Computed degree of spin polarisation near the Fermi level, net spin moment per atom and formation energy: crystals of two elements

VASP calculations with optB88-vdW give the degree of spin polarisation near the Fermi level, net spin moment per atom and formation energy listed here for 13 crystals of two elements.

| crystal | structure | degree of spin polarisation (%) | net moment per atom (μB) | formation energy (eV/atom) |
|---|---|---|---|---|
| AlFe | CsCl type | 71.37 | 0.340 | -0.371 |
| MnAs | Pnma | 24.96 | 0.885 | -0.239 |
| MnAs | NiAs type | 23.42 | 1.352 | -0.206 |
| VFe | CsCl type | 59.80 | 0.391 | -0.167 |
| Fe3As | Pm-3n | 36.91 | 1.729 | 0.002 |
| FeCo | Amm2 | 63.05 | 2.131 | 0.008 |
| FeCo | Cmmm | 64.92 | 2.140 | 0.009 |
| Fe3As | Cu3Au type | 21.69 | 1.854 | 0.054 |
| FeCo | R-3m | 46.58 | 2.030 | 0.068 |
| TiCu3 | Cu3Au type | 32.83 | 0.312 | 0.110 |
| MnAs | zinc blende | 7.78 | 1.734 | 0.211 |
| FeCu3 | Cu3Au type | 85.56 | 0.638 | 0.226 |
| CoMo | CsCl type | 26.02 | 0.976 | 0.265 |

FeCo (Cmmm) has the largest net spin moment per atom in the table, 2.140 μB, and TiCu3 the smallest, 0.312 μB. No clear trend links the formation energy to the net spin moment per atom in these crystals.